### Calculated shear modulus, lattice parameter a and longitudinal speed of sound of crystals of space group Pm-3m that contain chlorine

We calculated the shear modulus, lattice parameter a and longitudinal speed of sound of 11 crystals of space group Pm-3m that contain chlorine. The calculations used PBE and were run in GPAW.

```
crystal,shear modulus (GPa),a (Å),longitudinal speed of sound (km/s)
Cu4Br3Cl,9.94,5.3584,3.394
Ag4I3Cl,10.14,6.0509,2.804
Na4ClF3,22.29,5.0477,5.231
Na4I3Cl,9.06,6.3691,2.949
Li4Br3Cl,17.00,5.4298,4.008
Na4BrCl3,13.39,5.7779,4.116
Na4Cl3F,15.91,5.5176,4.704
Li4BrCl3,19.40,5.2446,4.823
Na4Br3Cl,11.77,5.9546,3.530
K4I3Cl,6.30,7.0095,2.702
CsK3Cl4,8.05,6.5924,3.394
```

The largest lattice parameter a belongs to K4I3Cl, at 7.0095 Å. The smallest belongs to Na4ClF3, at 5.0477 Å. Crystals with a higher shear modulus mostly have a smaller lattice parameter a. Na4BrCl3 and Cu4Br3Cl break the tendency. With 13.39 GPa, Na4BrCl3 has a higher shear modulus than Cu4Br3Cl, which has 9.94 GPa. Yet the lattice parameter a of Na4BrCl3, 5.7779 Å, is larger than that of Cu4Br3Cl, 5.3584 Å. The mean lattice parameter a is 6.4765 Å for the 3 crystals that contain iodine, and 5.6154 Å for the others.